### Crystals of the Cu3Au type that contain aluminium, calculated Poisson's ratio and elastic constant C12

For 12 crystals of the Cu3Au type that contain aluminium, the Poisson's ratio and elastic constant C12 were calculated with PET-OMat-S in UPET. The values are given below.

```
crystal	Poisson's ratio	C12 (GPa)
LuAl3	0.1868	37
YAl3	0.1937	35
TiAl3	0.2368	65
ZrAl3	0.2492	71
Mg3Al	0.2618	25
LiAl3	0.2677	36
La3Al	0.2808	28
Al3Co	0.2978	94
AlNi3	0.3036	155
Al3Rh	0.3380	105
AlPt3	0.3392	183
AlMo3	0.3974	193
```

The Poisson's ratio of AlMo3, 0.3974, is the highest Poisson's ratio in the table. At the other end stands LuAl3 with 0.1868. The elastic constant C12 and the Poisson's ratio tend to increase together. An exception is LuAl3: its elastic constant C12 is higher than that of Mg3Al (37 GPa against 25 GPa), yet its Poisson's ratio is lower (0.1868 against 0.2618).